# Maximum gap near the Fermi level and maximum atomic spin moment across point defects in crystals that contain silicon

Below are the maximum gap near the Fermi level and maximum atomic spin moment of 9 point defects in crystals that contain silicon, each calculated with PBE+D3(BJ) using SIESTA. I used structures that had already been relaxed with PBE.

```
crystal     crystal structure                                      defect  max. gap near the Fermi level (eV)  max. spin moment of an atom (μB)
SiO2                   P3_221                  Ag-doped, cell of 27 atoms                               3.834                             0.212
Ca2SiCO6                  R32                                      25% Na                               3.690                             0.209
Mg2SiGeO6                  R3                  In-doped, cell of 40 atoms                               3.584                             0.091
Si3N4                  P6_3/m                   C-doped, cell of 28 atoms                               2.842                             0.697
Si5GeN8                    Pm                   C-doped, cell of 28 atoms                               2.065                             0.548
SnSiO4                P-42_1m                Sn vacancy, cell of 23 atoms                               1.466                             0.515
Si4GeSnN8                  Pm  Si vacancy (site 1 of 4), cell of 27 atoms                               1.397                             0.854
Si2GeN4                P2_1/m                  Se-doped, cell of 28 atoms                               1.396                             0.365
Si2Ge3SnN8                 Pm  Ge vacancy (site 3 of 3), cell of 27 atoms                               1.080                             0.835
```

Ag-doped SiO2 has the largest maximum gap near the Fermi level here (3.834 eV), while the Ge vacancy in Si2Ge3SnN8 has the smallest (1.080 eV). Crystals with a larger maximum gap near the Fermi level mostly have a smaller maximum atomic spin moment, though not in every case. C-doped Si3N4 and Se-doped Si2GeN4 do not fit the tendency. With 2.842 eV against 1.396 eV, C-doped Si3N4 has the larger maximum gap near the Fermi level, while its maximum atomic spin moment of 0.697 μB is larger than the 0.365 μB of Se-doped Si2GeN4. The tendency also fails for Ag-doped SiO2 and In-doped Mg2SiGeO6. I get 3.834 eV and 3.584 eV for the maximum gap near the Fermi level, so Ag-doped SiO2 has the larger maximum gap near the Fermi level, but I get 0.212 μB and 0.091 μB for the maximum atomic spin moment, so its maximum atomic spin moment is larger. Averaged over the 3 crystals that contain tin, the maximum gap near the Fermi level is 1.314 eV, against 2.902 eV for the rest.